### Results for sheets that contain selenium: electron affinity, minimum direct gap and ionisation energy

Below are the electron affinity, minimum direct gap and ionisation energy of 15 sheets that contain selenium. All values come from MS2 calculations run in GPAW 26.7.0. Before the present calculations, each structure was relaxed with PBE+D3(BJ).

| crystal | form | electron affinity (eV) | minimum direct gap (eV) | ionisation energy (eV) |
|---|---|---|---|---|
| InSe | 3 layers | 4.552 | 1.14 | 5.66 |
| ScBi2SbTe4Se2 | 2 layers | 4.508 | 1.06 | 5.29 |
| GaInSeS | 3 layers | 4.582 | 1.32 | 5.86 |
| Al2SeS | 2 layers | 4.051 | 2.90 | 6.10 |
| PtSe2 | 2 layers | 4.608 | 0.94 | 4.98 |
| HfSeS | 4 layers | 5.343 | 0.75 | 5.97 |
| MoSe2 | single layer | 3.902 | 1.55 | 5.45 |
| ZrSe2 | 4 layers | 5.317 | 1.30 | 5.78 |
| Ga2TeSe | 2 layers | 3.801 | 1.45 | 5.21 |
| GaSe | single layer | 3.606 | 2.57 | 6.09 |
| GeSnSe4 | single layer | 5.507 | 0.52 | 5.91 |
| HfSe2 | 4 layers | 5.176 | 1.55 | 5.69 |
| WSeS | 4 layers | 3.654 | 1.78 | 4.59 |
| Ga3Te2Se | 2 layers | 3.690 | 1.58 | 5.22 |
| Bi2Te2Se | single layer | 4.484 | 1.31 | 5.48 |

There is an inverse tendency: where the electron affinity is larger, the minimum direct gap is usually smaller. One exception is HfSe2 compared with ScBi2SbTe4Se2. Its electron affinity of 5.176 eV exceeds the 4.508 eV of ScBi2SbTe4Se2, while its minimum direct gap of 1.55 eV is larger than the 1.06 eV of ScBi2SbTe4Se2. The minimum direct gap ranges from 0.52 eV for GeSnSe4 to 2.90 eV for Al2SeS.